## Table of formation energy, lattice parameter c and volume per atom for crystals of space group Cm that contain oxygen

Below are 9 crystals of space group Cm that contain oxygen with their formation energy, lattice parameter c and volume per atom. Every value comes from a revPBE calculation in SIESTA.

| crystal | formation energy (eV/atom) | c (Å) | volume per atom (Å³) |
|---|---|---|---|
| MgZnCd4O6 | −1.250 | 6.635 | 12.7 |
| Sc2GaInO6 | −2.462 | 6.197 | 13.5 |
| ScAlGaInO6 | −2.334 | 6.045 | 12.5 |
| MgZnSi2O6 | −2.135 | 5.999 | 10.0 |
| InPN2O | −0.404 | 5.536 | 14.0 |
| LaLuTaAsO8 | −2.606 | 5.424 | 13.1 |
| ScTa2GaO8 | −2.672 | 5.345 | 13.4 |
| Lu2TaAsO8 | −2.571 | 5.326 | 12.5 |
| GaPN2O | −0.736 | 5.133 | 12.5 |

For these crystals, the lattice parameter c and the formation energy appear unrelated. A mean lattice parameter c of 5.365 Å holds for the 3 crystals that contain tantalum, against 5.924 Å for the rest. MgZnCd4O6 has the largest lattice parameter c in the table, 6.635 Å, and GaPN2O has the smallest, at 5.133 Å. As a rule, revPBE gives slightly large volumes and hence slightly low densities.